# Crystals that contain nitrogen: densities

We calculated densities for 13 crystals that contain nitrogen with r2SCAN, using the unnamed code. The table gives the results. The mean atomic mass is not a calculated result but follows from the formula.

| crystal | structure | density (g/cm³) | mean atomic mass (u) |
|---|---|---|---|
| In2BiN | P-4m2 | 7.8 | 113.16 |
| Ga3Sb2N | P3m1 | 5.7 | 77.78 |
| InN | wurtzite | 6.9 | 64.41 |
| LuAlN2 | R-3m | 8.8 | 57.49 |
| Ga4SbN3 | Pmm2 | 6.3 | 55.33 |
| ZnSnN2 | P-4m2 | 6.4 | 53.03 |
| CsVN2 | Fd-3m | 4.9 | 52.97 |
| Ga2PN | P-4m2 | 5.0 | 46.11 |
| Ga3AlN4 | P-43m | 5.4 | 36.52 |
| B4As3N | Pmm2 | 5.0 | 35.25 |
| GaAlN2 | P-4m2 | 4.8 | 31.18 |
| AlN | rock salt | 4.1 | 20.49 |
| Si3N4 | I-43d | 3.5 | 20.04 |

Of the crystals listed, LuAlN2 has the highest density (8.8 g/cm³) and Si3N4 the lowest density (3.5 g/cm³). Where the density is higher, the mean atomic mass is mostly higher as well.

The trend does not hold for LuAlN2 and Ga3Sb2N. With 8.8 g/cm³ against 5.7 g/cm³, the density of LuAlN2 is higher, while its mean atomic mass, 57.49 u against 77.78 u, is lower. The lower density of Ga3Sb2N despite its heavier atoms follows from its volume per atom, 22.8 Å³ compared with 10.8 Å³ for LuAlN2.